We report density, mean nearest-neighbour distance and band gap of 8 crystals of four elements, all computed with vdW-DF3-opt1 using Quantum ESPRESSO 7.5.

| crystal | structure | density (g/cm³) | mean nearest-neighbour distance (Å) | band gap (eV) |
|---|---|---|---|---|
| MgScNO | P4/mmm | 3.93 | 2.1793 | 0.8 |
| GaB2SbP2 | P3m1 | 4.58 | 2.1203 | 0.2 |
| Ga4SiGeSe2 | I-4 | 4.78 | 2.4328 | 0.6 |
| Zr2TeSeS2 | Pm | 5.02 | 2.6272 | 0.0 |
| GaInSbAs | Pmc2_1 | 5.54 | 2.5847 | 0.0 |
| Cu2AgPSe4 | I-42m | 5.62 | 2.3550 | 0.0 |
| Ag6SbAsO8 | P23 | 6.83 | 2.0179 | 0.0 |
| AgAu2PSe4 | I-42m | 7.18 | 2.4090 | 0.0 |

Here the mean nearest-neighbour distance does not follow the band gap in any evident way. The mean nearest-neighbour distance is largest for Zr2TeSeS2, at 2.6272 Å, and smallest for Ag6SbAsO8, at 2.0179 Å.